We compute the density, elastic constant C12 and minimum optical phonon frequency of 13 crystals of three elements with PET-OMat-S, using UPET, and collect the results in the table below. We obtain the mean atomic mass from the chemical formula, not from the calculations.

| crystal | structure | density (g/cm³) | mean atomic mass (u) | C12 (GPa) | min. optical phonon at Γ (cm⁻¹) |
|---|---|---|---|---|---|
| Fe2AsBr | R-3m | 6.1 | 67 | 79.6 | -70.68 |
| MnAlGa2 | Heusler | 5.5 | 55 | 78.3 | -38.28 |
| LaPd2Ge3 | P6/mmm | 8.1 | 95 | 85.2 | -31.08 |
| ZnSnTe2 | R-3m | 6.5 | 110 | 35.6 | -28.24 |
| Ti3NbCo8 | P-4m2 | 7.9 | 59 | 96.1 | 35.52 |
| MnNi6Pt5 | P4/mmm | 14.6 | 115 | 128.6 | 38.59 |
| MgPbS2 | P3m1 | 4.2 | 74 | 27.5 | 39.12 |
| Mn4Fe5Pt | P4/mmm | 9.8 | 69 | 156.1 | 64.46 |
| Nb2SnC | P6_3/mmc | 8.2 | 79 | 85.0 | 69.17 |
| Zr2Hf3N5 | I4/mmm | 11.0 | 79 | 208.5 | 86.34 |
| TaAlRu2 | P4/mmm | 11.5 | 103 | 165.2 | 126.70 |
| Ti2AlRh | P4/mmm | 6.0 | 56 | 181.2 | 151.73 |
| Ti3NbC4 | P-43m | 4.4 | 36 | 139.8 | 192.14 |

Zr2Hf3N5 has the highest elastic constant C12 in the table (208.5 GPa), and MgPbS2 has the lowest elastic constant C12 (27.5 GPa). A higher minimum optical phonon frequency mostly goes with a higher elastic constant C12 in this set.

One exception is MgPbS2: its minimum optical phonon frequency is higher than that of LaPd2Ge3 (39.12 cm⁻¹ against -31.08 cm⁻¹), yet its elastic constant C12 is lower (27.5 GPa against 85.2 GPa). MnNi6Pt5 and MgPbS2 have nearly the same minimum optical phonon frequency (38.59 cm⁻¹ and 39.12 cm⁻¹) but clearly different elastic constant C12 (128.6 GPa and 27.5 GPa). A minus sign in front of a frequency marks it as imaginary. Such a mode means that the crystal is unstable in the structure listed.